The table below lists the minimum direct gaps of 12 crystals of space group P3m1, calculated with PBEsol in GPAW. Structural relaxation had been carried out beforehand with PBE, and the resulting structures were used without further change. The column for the mean atomic mass is derived from the formula of each crystal rather than from the calculations.

```
crystal     mean atomic mass (u)  minimum direct gap (eV)
Ti3CO8                      23.6                     2.49
Al2Ga3BN6                   29.8                     2.70
Ti3SnO8                     32.5                     3.33
Mg3CdS4                     39.2                     2.04
B2SbP                       43.6                     1.08
Na3BiSbCl9                  51.3                     2.68
Mg2Cd4SeS5                  61.5                     1.31
Al2InAs3                    65.6                     0.58
MgZn3Se4                    67.0                     1.23
ZnCdSeS                     72.2                     0.47
Zn3TeSeS                    72.5                     0.29
MgCd2Se3                    81.0                     0.83
```

The minimum direct gap ranges from 0.29 eV for Zn3TeSeS to 3.33 eV for Ti3SnO8. Crystals with a larger minimum direct gap tend to have a lower mean atomic mass, although the relation is not strict.

Compared with Ti3CO8, Ti3SnO8 has the larger minimum direct gap (3.33 eV against 2.49 eV) and nevertheless the higher mean atomic mass (32.5 u against 23.6 u), contrary to the tendency. The same irregularity appears for Na3BiSbCl9 relative to Mg3CdS4. Here Na3BiSbCl9 has the larger minimum direct gap of the two, with 2.68 eV against 2.04 eV, and yet its mean atomic mass is higher, amounting to 51.3 u as against 39.2 u for Mg3CdS4. A mean minimum direct gap of 0.83 eV is found for the 5 crystals that contain selenium, compared with 2.13 eV for the rest of the table.